This report covers 12 elemental crystals. For each of them I calculated the volume per atom and density with r2SCAN+D3(BJ) in VASP, and the table gives the values.

| crystal | volume per atom (Å³) | density (g/cm³) |
|---|---|---|
| Al (fcc) | 15.6 | 2.9 |
| Ba (fcc) | 66.1 | 3.4 |
| Ba (bcc) | 63.0 | 3.6 |
| Y (Pm-3m) | 33.4 | 4.4 |
| Ti (hcp) | 17.3 | 4.6 |
| Sn (diamond) | 34.9 | 5.6 |
| Sb (R-3m) | 30.5 | 6.6 |
| Bi (R-3m) | 35.5 | 9.8 |
| Mo (bcc) | 15.5 | 10.3 |
| Ru (hcp) | 13.4 | 12.5 |
| Rh (fcc) | 13.6 | 12.6 |
| Re (fcc) | 14.6 | 21.1 |

Of the crystals in the table, Ba (fcc) has the largest volume per atom (66.1 Å³) and Ru the smallest volume per atom (13.4 Å³). I see a general tendency for a higher density to go with a smaller volume per atom. I note an exception in Bi compared with Al: its density is higher (9.8 g/cm³ versus 2.9 g/cm³), while its volume per atom is larger (35.5 Å³ versus 15.6 Å³). Bi is denser than Al even though it has the larger volume per atom. The reason is that its atoms are heavier on average: 209 u against 27 u. Since density is the mean atomic mass divided by the volume per atom, this accounts for the difference.